## Crystals that contain nickel and their maximum zone-centre phonon frequency without LO shift and transverse speed of sound

For 9 crystals that contain nickel we calculated the maximum zone-centre phonon frequency without LO shift and transverse speed of sound with MACE-MPA-0 in MACE 0.3.16, and the table collects those values.

```
crystal             max. phonon at Γ, no LO shift (cm⁻¹)  transverse speed of sound (km/s)
NiRu2 (P-62m)                                      204.3                             3.403
Co6NiPt (Pmm2)                                     279.6                             2.931
AlNiCu (Imma)                                      397.5                             2.827
Fe3Ni2Pt (Pmma)                                    249.7                             2.717
MnFe2Ni2Pt3 (Pmmm)                                 234.3                             2.585
NiPtIr6 (P-6m2)                                    185.9                             2.413
NiCu2Pt (Pmm2)                                     224.9                             2.251
SrNiWAs2 (I-4m2)                                   190.6                             1.752
NiPdSn4 (P4/mmm)                                   156.2                             1.650
```

The maximum zone-centre phonon frequency without LO shift spans from 156.2 cm⁻¹ for NiPdSn4 up to 397.5 cm⁻¹ for AlNiCu. Now compare transverse speed of sound with maximum zone-centre phonon frequency without LO shift: crystals with a higher transverse speed of sound mostly have a higher maximum zone-centre phonon frequency without LO shift too. If you compare NiRu2 with Fe3Ni2Pt, it goes against the trend. NiRu2 has the higher transverse speed of sound (3.403 km/s against 2.717 km/s), and still its maximum zone-centre phonon frequency without LO shift (204.3 cm⁻¹) is lower than that of Fe3Ni2Pt (249.7 cm⁻¹).